Change in volume per atom and distance to the site's neighbours across point defects in crystals that contain sulfur

Below are 12 point defects in crystals that contain sulfur. For each, change in volume per atom and distance to the site's neighbours were computed with r2SCAN in the unnamed plane-wave code.

| crystal | crystal structure | defect | change in volume (%) | mean distance to neighbours (Å) |
|---|---|---|---|---|
| In2Ag2Se3S | C2 | O-doped, cell of 32 atoms | -2.96 | 2.23 |
| SnPbTeS | R3m | In-doped, cell of 28 atoms | -2.91 | 2.98 |
| PbS | rock salt | 6.25% Mg | -1.90 | 2.77 |
| V5S4 | I4/m | C-doped, cell of 27 atoms | -1.68 | 2.16 |
| Cd6SeS5 | P3m1 | P-doped, cell of 48 atoms | -0.52 | 2.52 |
| CdHgTeS | P-4m2 | As-doped, cell of 32 atoms | 0.28 | 2.58 |
| HgS | zinc blende | As-doped, cell of 54 atoms | 0.50 | 2.50 |
| CuInS2 | I-42d | 10% Pt | 0.60 | 2.38 |
| Pd4S | P-42_1c | Se-doped, cell of 40 atoms | 0.80 | 2.49 |
| Zn3Cd2Se4S | R3m | In-doped, cell of 40 atoms | 0.97 | 2.61 |
| TiS2 | Fd-3m | 12.5% Se | 1.97 | 2.56 |
| TiS | NiAs type | 12.5% Se | 2.08 | 2.56 |

At the top for distance to the site's neighbours stands In-doped SnPbTeS, with 2.98 Å. At the bottom stands C-doped V5S4, with 2.16 Å. Here the distance to the site's neighbours of a crystal does not help to predict its change in volume per atom.